We calculated the ionisation energy, electron affinity and minimum direct gap of 12 films that contain aluminium with PBE. The calculations were run in GPAW 26.7.0, and the results are collected in the table below. Before these calculations, the structures had been relaxed with another method, PBEsol.

```
crystal               crystal structure    film  ionisation energy (eV)  electron affinity (eV)  minimum direct gap (eV)
Al2Ga4Sb3As3(010)                    Cm  18.8 Å                    4.50                     4.2                    0.325
AlCuTe2(110)                      I-42d   6.4 Å                    4.88                     4.7                    0.347
AlSb(110)                   zinc blende   4.4 Å                    4.94                     3.5                    1.661
Al3In3SbAs3P2(10-10)               P31m   6.2 Å                    5.17                     4.3                    1.206
Al3SbAsP(010)                        Cm   8.2 Å                    5.17                     4.1                    1.264
InAlN2(11-20)                       R3m   9.9 Å                    5.18                     4.2                    1.080
AlGa2As2P(11-20)                   P3m1   7.9 Å                    5.22                     4.1                    1.471
Al2GaAs2P(100)                     Imm2   9.9 Å                    5.27                     4.5                    1.269
GaAlP2(100)                      Pmn2_1   5.8 Å                    5.62                     4.4                    1.463
AlGa2P3(100)                       Imm2   3.9 Å                    5.63                     3.6                    2.254
Al2GaInS6(010)                       Cm   5.5 Å                    5.84                     4.0                    1.842
TaAlO4(010)                        Pbcn  11.3 Å                    7.05                     3.8                    3.248
```

The highest ionisation energy in the table belongs to TaAlO4(010) (7.05 eV). The lowest ionisation energy belongs to Al2Ga4Sb3As3(010) (4.50 eV). As a rule, crystals with a higher ionisation energy also have a larger minimum direct gap, though the tendency is not strict.

One exception is InAlN2(11-20). Its ionisation energy is higher than that of AlSb(110) (5.18 eV against 4.94 eV), yet its minimum direct gap is smaller (1.080 eV against 1.661 eV). The 4 crystals that contain antimony have a mean ionisation energy of 4.95 eV. For the others the mean is 5.59 eV. A similar ionisation energy does not guarantee a similar minimum direct gap. For AlCuTe2(110) and AlSb(110) the ionisation energy is 4.88 eV and 4.94 eV, while the minimum direct gap is 0.347 eV and 1.661 eV.